Below are 11 films with (110) faces that contain lead. For each one the mean nearest-neighbour distance, surface energy and band gap were calculated with PBEsol, using the unnamed code.

| crystal | crystal structure | film | mean nearest-neighbour distance (Å) | surface energy (J/m²) | band gap (eV) |
|---|---|---|---|---|---|
| Pb5Te4Se(110) | I4/mmm | 6.4 Å | 2.966 | 0.159 | 0.9 |
| SnPb4Se5(110) | I4/mmm | 6.1 Å | 2.766 | 0.190 | 0.9 |
| PbSe(110) | rock salt | 8.7 Å | 2.854 | 0.366 | 1.0 |
| Pb2SeS(110) | P2/m | 7.4 Å | 2.740 | 0.435 | 0.8 |
| Pb7Se2S5(110) | C2/m | 8.2 Å | 2.734 | 0.438 | 1.0 |
| PbS(110) | rock salt | 18.8 Å | 2.842 | 0.480 | 0.0 |
| NaAuPb(110) | Fmmm | 7.3 Å | 2.944 | 0.546 | 0.0 |
| Ti3Pb2O8(110) | C2/m | 5.3 Å | 1.917 | 0.643 | 2.7 |
| SnPbO3(110) | Cmcm | 6.2 Å | 2.074 | 0.816 | 1.6 |
| ZnPdRuPb(110) | P4mm | 4.6 Å | 2.564 | 0.942 | 0.0 |
| FeRu2Pb(110) | Heusler | 8.8 Å | 2.557 | 1.608 | 0.0 |

Crystals with a larger mean nearest-neighbour distance mostly have a lower surface energy. NaAuPb(110) has a larger mean nearest-neighbour distance than SnPb4Se5(110) (2.944 Å against 2.766 Å). Yet its surface energy is higher: 0.546 J/m² against 0.190 J/m². Compare PbS(110) and Pb2SeS(110) as well. The mean nearest-neighbour distance is 2.842 Å for PbS(110) and 2.740 Å for Pb2SeS(110). The larger mean nearest-neighbour distance thus belongs to PbS(110). Even so, the surface energy of PbS(110) (0.480 J/m²) is higher than that of Pb2SeS(110) (0.435 J/m²). The mean surface energy is 0.318 J/m² for the 5 crystals that contain selenium. For the others it is 0.839 J/m². FeRu2Pb(110) has the highest surface energy in the table, 1.608 J/m². The lowest surface energy belongs to Pb5Te4Se(110), with 0.159 J/m².